The outward shift of the neighbours and maximum shift of a host atom shown here for 9 indium vacancies in crystals that contain nitrogen were not measured but calculated, with MACE-MPA-0 as implemented in MACE 0.3.16.

```
crystal,crystal structure,defect,mean outward shift of neighbours (Å),max. shift of a host atom (Å)
La3InN,Pm-3m,"In vacancy, cell of 39 atoms",0.06,0.06
Y2ScInN4,C2/m,"In vacancy, cell of 31 atoms",0.14,0.16
InN,rock salt,"In vacancy, cell of 31 atoms",0.16,0.16
Y3InN4,Cmmm,"In vacancy, cell of 31 atoms",0.16,0.17
AlGaIn2N4,I-4,"In vacancy (site 1 of 2), +1.5% biaxial strain in the (001) plane, cell of 31 atoms",0.11,0.17
AlIn2N3,Cmc2_1,"In vacancy (site 2 of 2), cell of 23 atoms",0.16,0.19
ScGaIn2N4,P3m1,"In vacancy (site 1 of 2), cell of 31 atoms",0.04,0.20
Y2GaInN4,P-42m,"In vacancy, cell of 31 atoms",0.37,0.38
AlGa2In3N6,P3m1,"In vacancy (site 1 of 3), cell of 35 atoms",0.08,0.43
```

Of the crystals in the table, the In vacancy in AlGa2In3N6 had the largest maximum shift of a host atom, at 0.43 Å, and the In vacancy in La3InN the smallest, at 0.06 Å. Ordering the crystals by outward shift of the neighbours did not bring their maximum shift of a host atom into any evident pattern. Separating the 4 crystals that contain gallium from the others gave a mean maximum shift of a host atom of 0.29 Å for the former and 0.15 Å for the latter.